The table lists change in volume per atom, substitution energy and density of states near the Fermi level for 12 point defects in crystals that contain tantalum. All values were calculated with r2SCAN in the unnamed plane-wave code.

| crystal | crystal structure | defect | change in volume (%) | substitution energy (eV) | DOS within 0.4 eV of the Fermi level (states/eV per atom) |
|---|---|---|---|---|---|
| TaN | WC type | V-doped, cell of 36 atoms | -0.989 | 0.20 | 0.0 |
| TaNbN2 | P-6 | C-doped, cell of 36 atoms | 0.285 | 1.52 | 0.1 |
| TiTaSi4 | F222 | Zr-doped, cell of 36 atoms | 1.405 | 0.21 | 0.3 |
| TaC | rock salt | Ti-doped, cell of 54 atoms | -0.222 | -1.14 | 0.3 |
| Sr6TaO8 | Fm-3m | Ca-doped, cell of 30 atoms | -1.549 | -0.14 | 0.3 |
| Ta6AlSiC4 | P-6m2 | N-doped, cell of 48 atoms | -0.116 | -0.44 | 0.3 |
| TaNbC2 | P-6m2 | W-doped, cell of 32 atoms | -0.577 | 1.36 | 0.4 |
| TaMoN2 | P-6 | In-doped, cell of 36 atoms | 1.414 | 1.86 | 0.4 |
| TiTaSi2 | P-6m2 | Hf-doped, cell of 36 atoms | 0.673 | -0.10 | 0.5 |
| TaW2Mo2N5 | P-6m2 | V-doped, cell of 40 atoms | -0.774 | -2.81 | 0.5 |
| Zr5TaGe4 | P4/m | In-doped, cell of 30 atoms | 1.424 | 1.86 | 0.6 |
| TiTa4Mo5 | P4/mmm | Hf-doped, cell of 40 atoms | 0.701 | 0.21 | 0.9 |

A larger change in volume per atom mostly goes with a higher substitution energy. Hf-doped TiTaSi2 and W-doped TaNbC2 break the trend. The change in volume per atom is larger for Hf-doped TiTaSi2 (0.673 %) than for W-doped TaNbC2 (-0.577 %). The substitution energy is lower for Hf-doped TiTaSi2 (-0.10 eV) than for W-doped TaNbC2 (1.36 eV). Ti-doped TaC and V-doped TaN form a further exception. Ti-doped TaC has the larger change in volume per atom (-0.222 %, with -0.989 % for V-doped TaN). Its substitution energy is nevertheless lower (-1.14 eV, with 0.20 eV for V-doped TaN). Defect energies are given for neutral defects. Atoms are exchanged with the pure elements.